## Results for crystals that contain strontium: minimum direct gaps

For 9 crystals that contain strontium, the minimum direct gaps were calculated with PBE, using FLEUR MaX-R8.1, and the results are collected in the table. All calculations start from structures that were relaxed earlier with PBEsol. Mean atomic masses were worked out from the formulas and do not depend on the method of calculation.

| crystal | mean atomic mass (u) | minimum direct gap (eV) |
|---|---|---|
| SrHfO3 (P4/mbm) | 62.82 | 3.829 |
| SrCaZr2O6 (P4/mmm) | 40.61 | 3.653 |
| Sr2TiSnO6 (P4/mmm) | 43.78 | 2.378 |
| SrZrAl2O6 (P4/mmm) | 32.88 | 2.363 |
| SrMg2As2 (P-3m1) | 57.21 | 1.619 |
| SrCdAsF (P4/nmm) | 73.49 | 1.027 |
| SrCdSbF (P4/nmm) | 85.20 | 0.773 |
| SrCdBiF (P4/nmm) | 107.00 | 0.496 |
| SrSc2TiO6 (P4/mmm) | 32.14 | 0.285 |

The mean atomic mass and the minimum direct gap show no clear relation in this table. Of all crystals in the table, SrHfO3 has the largest minimum direct gap, at 3.829 eV, and SrSc2TiO6 the smallest, at 0.285 eV.